We calculated the density and mean nearest-neighbour distance of 8 crystals that contain silver. The method was PET-OMAD-S. The calculations ran in UPET 0.3.1. The column with the mean atomic mass needs no calculation. The formula determines it.

| crystal | structure | density (g/cm³) | mean atomic mass (u) | mean nearest-neighbour distance (Å) |
|---|---|---|---|---|
| NaAgCl2 | R-3m | 3.98 | 50.44 | 2.75 |
| Ag5I2Cl3 | Immm | 6.52 | 89.95 | 2.75 |
| MgCdAg2 | P4/mmm | 8.19 | 88.11 | 2.89 |
| In2Ag2Sn | Cm | 8.69 | 112.82 | 2.92 |
| Cu2AgSn2 | C2/m | 8.95 | 94.48 | 2.64 |
| LaAgPb5 | P4/mmm | 10.50 | 183.25 | 3.13 |
| In2AgAuPd2 | P3m1 | 12.16 | 124.55 | 2.77 |
| AgAu3 | Cu3Au type | 17.22 | 174.69 | 2.88 |

- AgAu3 has the highest density, with 17.22 g/cm³. NaAgCl2 has the lowest, with 3.98 g/cm³.
- As a rule, a higher mean atomic mass goes with a higher density in this table.
- Not every pair follows the trend. For Ag5I2Cl3, the mean atomic mass is 89.95 u and the density is 6.52 g/cm³. For MgCdAg2, they are 88.11 u and 8.19 g/cm³. So Ag5I2Cl3 has the higher mean atomic mass but the lower density.
- Ag5I2Cl3 is less dense than MgCdAg2 even with heavier atoms. Density is the mean atomic mass divided by the volume per atom. The volume per atom is 22.897 Å³ for Ag5I2Cl3 and 17.856 Å³ for MgCdAg2. The volume difference is what makes Ag5I2Cl3 less dense.